### Computed minimum direct gap, ionisation energy and electron affinity for films that contain aluminium

Runs in the unnamed plane-wave code with PBEsol gave the minimum direct gap, ionisation energy and electron affinity of the 12 films that contain aluminium listed in the table.

<table>
<tr><th>crystal</th><th>crystal structure</th><th>film</th><th>minimum direct gap (eV)</th><th>ionisation energy (eV)</th><th>electron affinity (eV)</th></tr>
<tr><td>AlGaO3(010)</td><td>Cc</td><td>8.4 Å</td><td>3.131</td><td>7.170</td><td>4.09</td></tr>
<tr><td>Al2Ga2GeO8(001)</td><td>C2/m</td><td>15.2 Å</td><td>1.478</td><td>6.760</td><td>5.29</td></tr>
<tr><td>AlGa2InO6(100)</td><td>–</td><td>13 Å, Al at the surface</td><td>1.970</td><td>6.609</td><td>4.64</td></tr>
<tr><td>GaAlP2(11-20)</td><td>R3m</td><td>7.7 Å</td><td>1.620</td><td>5.588</td><td>4.37</td></tr>
<tr><td>AlIn4As2P3(11-20)</td><td>R3m</td><td>4.2 Å</td><td>1.906</td><td>5.405</td><td>3.67</td></tr>
<tr><td>AlGa3In2N6(10-10)</td><td>P31m</td><td>4.9 Å</td><td>0.735</td><td>5.184</td><td>4.45</td></tr>
<tr><td>Al2InAs2P(100)</td><td>I-4m2</td><td>10.1 Å</td><td>1.105</td><td>5.151</td><td>4.55</td></tr>
<tr><td>AlCuO2(10-10)</td><td>P6_3/mmc</td><td>7.4 Å</td><td>2.141</td><td>4.846</td><td>3.42</td></tr>
<tr><td>Al4GaSb5(11-20)</td><td>R3m</td><td>8.7 Å</td><td>1.081</td><td>4.821</td><td>4.20</td></tr>
<tr><td>Al2Ga3Sb4As(100)</td><td>Imm2</td><td>8.6 Å</td><td>0.486</td><td>4.700</td><td>4.21</td></tr>
<tr><td>AlGaBi2(11-20)</td><td>P3m1</td><td>8.9 Å</td><td>0.715</td><td>4.454</td><td>3.84</td></tr>
<tr><td>Sc2AlInN4(11-20)</td><td>R-3m</td><td>4.7 Å</td><td>0.519</td><td>3.882</td><td>3.46</td></tr>
</table>

The minimum direct gap ranged from 0.486 eV for Al2Ga3Sb4As(100) up to 3.131 eV for AlGaO3(010). Crystals with a higher ionisation energy mostly had a larger minimum direct gap as well. Against this tendency, the minimum direct gap of Al2Ga2GeO8(001) (1.478 eV) was smaller than that of AlCuO2(10-10) (2.141 eV), even though Al2Ga2GeO8(001) had the higher ionisation energy (6.760 eV against 4.846 eV). The 4 crystals that contain oxygen had a mean minimum direct gap of 2.180 eV. The others had a mean of 1.021 eV.